# Crystals of space group P4/mmm: density of states near the Fermi level and net spin moment per atom

This table collects calculated density of states near the Fermi level and net spin moment per atom for 14 crystals of space group P4/mmm, obtained with PBE as implemented in Quantum ESPRESSO 7.5.

\begin{tabular}{lrr}
\hline
crystal & DOS within 0.2 eV of the Fermi level (states/eV per atom) & net moment per atom (μB) \\
\hline
Ba2VAlSe6 & 0.743 & 0.1 \\
Ca2NbVO6 & 0.283 & 0.2 \\
HfCrN2 & 0.353 & 0.7 \\
MnCrTe2 & 0.492 & 2.2 \\
Mn6Hg2CN & 0.648 & 1.9 \\
TiNbCo6 & 1.079 & 0.5 \\
Ca2TaFeO6 & 0.275 & 0.4 \\
MnSn & 0.760 & 1.7 \\
Ru6SiGe & 1.681 & 0.1 \\
Sr2Ni2O5 & 0.941 & 0.3 \\
Fe2Co3Ni5 & 1.343 & 1.4 \\
VClF2 & 0.866 & 0.5 \\
MnFePd6 & 0.737 & 1.1 \\
Ca2NbFeO6 & 0.293 & 0.3 \\
\hline
\end{tabular}

For density of states near the Fermi level, the extremes are Ru6SiGe with 1.681 states/eV per atom and Ca2TaFeO6 with 0.275 states/eV per atom. In this set of crystals, the net spin moment per atom does not follow the density of states near the Fermi level in any clear way. For Ba2VAlSe6 and MnFePd6, the density of states near the Fermi level is nearly identical (0.743 states/eV per atom, 0.737 states/eV per atom), while the net spin moment per atom is 0.1 μB and 1.1 μB respectively.